**Density of states at the Fermi level and volume per atom of crystals of space group R-3m that contain silicon, calculated values**

This entry collects the density of states at the Fermi level and volume per atom of 9 crystals of space group R-3m that contain silicon. The values are results of PBEsol calculations performed with the unnamed plane-wave code. The mean atomic mass is not a result of the calculations. It follows directly from the chemical formula.

| crystal | DOS at the Fermi level (states/eV per atom) | mean atomic mass (u) | volume per atom (Å³) |
|---|---|---|---|
| ZrTaSi2 | 0.62 | 82.09 | 17.735 |
| HfTaSi2 | 0.60 | 103.90 | 17.515 |
| TaNbSi2 | 0.62 | 82.51 | 16.583 |
| TiTaSi2 | 0.65 | 71.25 | 16.247 |
| TaVSi2 | 0.77 | 72.02 | 15.307 |
| CuPdSi4 | 0.28 | 47.05 | 15.216 |
| NiCuSi4 | 0.31 | 39.10 | 13.828 |
| CoCuSi4 | 0.26 | 39.14 | 13.339 |
| FeCuSi4 | 0.33 | 38.62 | 13.278 |

The mean atomic mass generally increases with the volume per atom. Where the volume per atom is larger, the mean atomic mass is for the most part higher too. An exception is found in ZrTaSi2 and HfTaSi2. The volume per atom of ZrTaSi2 is larger (17.735 Å³ against 17.515 Å³), but its mean atomic mass, at 82.09 u, is lower than that of HfTaSi2, at 103.90 u. The values of volume per atom lie between 13.278 Å³, found for FeCuSi4, and 17.735 Å³, found for ZrTaSi2.